**Calculated volume per atom, formation energy and net spin moment per atom outside the frozen 4f shells of crystals that contain titanium**

For this exercise we took 12 crystals that contain titanium and calculated their volume per atom, formation energy and net spin moment per atom outside the frozen 4f shells with PBE, using VASP 6.6.1. The results are in the table.

| crystal | volume per atom (Å³) | formation energy (eV/atom) | net moment per atom, without frozen 4f (μB) |
|---|---|---|---|
| SmTiFe11 (Imm2) | 13.2 | -0.054 | 1.63 |
| TbTiFe11 (Imm2) | 13.0 | -0.075 | 1.63 |
| Er2Ti2V2Si5 (Ibam) | 16.7 | -0.545 | 0.00 |
| SmTiFe11C (Imm2) | 12.7 | -0.066 | 1.56 |
| HoTiCo11 (Imm2) | 12.4 | -0.141 | 1.15 |
| SmTiCo11 (Imm2) | 12.6 | -0.113 | 1.15 |
| SmTiFe5Co6 (Imm2) | 12.9 | -0.108 | 1.37 |
| Er2Ti2Ni15 (R-3m) | 12.8 | -0.322 | 0.06 |
| Dy2Ti3Ni7 (P-3m1) | 14.6 | -0.279 | 0.01 |
| TmTiFe10Ni (Imm2) | 12.8 | -0.115 | 1.53 |
| ErTiFe11C (Imm2) | 12.4 | -0.104 | 1.52 |
| HoTiFe8Co3 (Imm2) | 12.8 | -0.108 | 1.50 |

When we sorted the crystals by net spin moment per atom outside the frozen 4f shells, the formation energy mostly rose along with it: where the net spin moment per atom outside the frozen 4f shells was larger, the formation energy was usually higher too. Not all crystals followed this. Compared with SmTiFe5Co6, TmTiFe10Ni had a larger net spin moment per atom outside the frozen 4f shells, 1.53 μB against 1.37 μB, and still a lower formation energy, -0.115 eV/atom against -0.108 eV/atom. We split the table into two groups. The 7 crystals that contain iron had a mean net spin moment per atom outside the frozen 4f shells of 1.53 μB, and the rest had a mean of 0.47 μB.